Films that contain arsenic: electron affinity, band gap and ionisation energy

All values in the following table come from LDA calculations in GPAW 26.7.0 and give the electron affinity, band gap and ionisation energy of 16 films that contain arsenic. The crystal structures used here had been relaxed beforehand with PBEsol.

```
crystal	crystal structure	film	electron affinity (eV)	band gap (eV)	ionisation energy (eV)
Al2SbAs(11-20)	P3m1	8.4 Å	4.085	1.27	5.353
AlInSbAs(11-20)	P3m1	13.0 Å	4.242	0.73	4.974
Ga4Sb2AsP(11-20)	–	8 Å, P at the surface	4.242	0.78	5.021
Al2GaAs3(11-20)	P3m1	6.0 Å	5.099	0.24	5.340
Al2BSbAs2(100)	Imm2	3.9 Å	3.827	1.60	5.424
GaTlAsP(11-20)	P3m1	8.2 Å	4.228	0.97	5.196
AlAs(10-10)	–	14 Å, As at the surface	3.991	1.42	5.408
In2SbAs(11-20)	R3m	4.4 Å	3.948	1.19	5.136
Al2GaAs2P(11-20)	P3m1	4.0 Å	3.983	1.83	5.809
CaLiGaAs2(11-20)	P3m1	6.2 Å	3.901	0.66	4.560
InAs(110)	zinc blende	17.2 Å	4.719	0.30	5.021
AlGaAsP(11-20)	–	8 Å, P at the surface	4.482	1.10	5.581
Al2InAs2P(100)	I-4m2	4.1 Å	3.966	1.50	5.471
GaInAsN(11-20)	P3m1	3.8 Å	3.575	1.90	5.476
Al2InAsP2(11-20)	P3m1	10.0 Å	4.561	0.95	5.514
AlIn4As2P3(010)	Cm	4.2 Å	3.771	1.71	5.481
```

Sorting the table by band gap shows the ionisation energy mostly rising with it, so crystals with a larger band gap usually have a higher ionisation energy. One exception to this is Al2BSbAs2(100), which has a larger band gap than AlGaAsP(11-20) (1.60 eV against 1.10 eV), yet its ionisation energy of 5.424 eV is lower than the 5.581 eV of AlGaAsP(11-20). The highest ionisation energy in the table belongs to Al2GaAs2P(11-20) (5.809 eV), and the lowest to CaLiGaAs2(11-20) (4.560 eV).